## Table: outward shift of the neighbours, maximum shift of a host atom and density of states near the Fermi level of niobium vacancies

For 16 niobium vacancies, we calculated the outward shift of the neighbours, maximum shift of a host atom and density of states near the Fermi level with r2SCAN, using the unnamed code. The results are collected in the following table.

```
crystal     crystal structure                                                                    defect  mean outward shift of neighbours (Å)  max. shift of a host atom (Å)  DOS within 0.4 eV of the Fermi level (states/eV per atom)
Ta2NbN3                    P3                                Nb vacancy (3-fold site), cell of 35 atoms                                 0.031                          0.038                                                       0.21
Nb2MoN3                  Cmcm                                              Nb vacancy, cell of 35 atoms                                 0.102                          0.112                                                       0.21
TiTaNbC3                   Cm  Nb vacancy, +0.75% biaxial strain in the (10-10) plane, cell of 23 atoms                                 0.046                          0.066                                                       0.22
Hf3NbC4                  R-3m                                              Nb vacancy, cell of 31 atoms                                 0.084                          0.088                                                       0.24
HfNbCN                    R3m                                              Nb vacancy, cell of 27 atoms                                 0.080                          0.132                                                       0.24
Ta2NbC3                 P-3m1                                              Nb vacancy, cell of 23 atoms                                 0.037                          0.123                                                       0.26
Nb2AsC               P6_3/mmc                                              Nb vacancy, cell of 31 atoms                                −0.011                          0.093                                                       0.28
ZrHf2NbN4                Cmmm                                              Nb vacancy, cell of 31 atoms                                 0.056                          0.096                                                       0.28
ZrNb3C4                  R-3m                                Nb vacancy (site 1 of 2), cell of 31 atoms                                 0.068                          0.078                                                       0.28
Nb6AlSiC4               P-6m2                                Nb vacancy (site 1 of 3), cell of 47 atoms                                 0.014                          0.115                                                       0.35
Nb10Si6C                P-31m                                Nb vacancy (site 2 of 3), cell of 33 atoms                                −0.100                          0.124                                                       0.44
NbMoN2                  P-6m2                                              Nb vacancy, cell of 47 atoms                                 0.082                          0.086                                                       0.46
Nb3Mo13                 Pm-3m                                              Nb vacancy, cell of 31 atoms                                −0.041                          0.041                                                       0.62
Nb3Ag                    P2/m                                Nb vacancy (site 1 of 2), cell of 31 atoms                                −0.032                          0.127                                                       0.83
Nb2PtIrMo4                 Pm                                Nb vacancy (site 1 of 2), cell of 31 atoms                                −0.057                          0.189                                                       0.92
Nb15In                  Pm-3m                                Nb vacancy (site 4 of 4), cell of 31 atoms                                −0.024                          0.150                                                       1.06
```

On the whole, a higher density of states near the Fermi level tends to come with a smaller outward shift of the neighbours. This does not hold for the Nb vacancy in NbMoN2 and the Nb vacancy in Ta2NbN3. The density of states near the Fermi level of the Nb vacancy in NbMoN2 is higher (0.46 states/eV per atom against 0.21 states/eV per atom), but its outward shift of the neighbours of 0.082 Å is larger than the 0.031 Å of the Nb vacancy in Ta2NbN3.